The data cover 6 crystals of two elements. For each one the table gives the minimum direct gap and birefringence. We calculated them with r2SCAN, using the unnamed plane-wave code.

\begin{tabular}{lrr}
\hline
crystal & minimum direct gap (eV) & birefringence, extraordinary less ordinary index \\
\hline
HfSe2 (I-42d) & 2.46 & 0.102 \\
SiC (wurtzite) & 4.48 & 0.066 \\
SiO2 (P3\_121) & 6.89 & 0.009 \\
MgH2 (rutile) & 5.26 & 0.008 \\
Ge3N4 (Fd-3m) & 2.71 & 0.000 \\
Li2Se (antifluorite) & 4.10 & 0.000 \\
\hline
\end{tabular}

In this table, the minimum direct gap says little about the birefringence.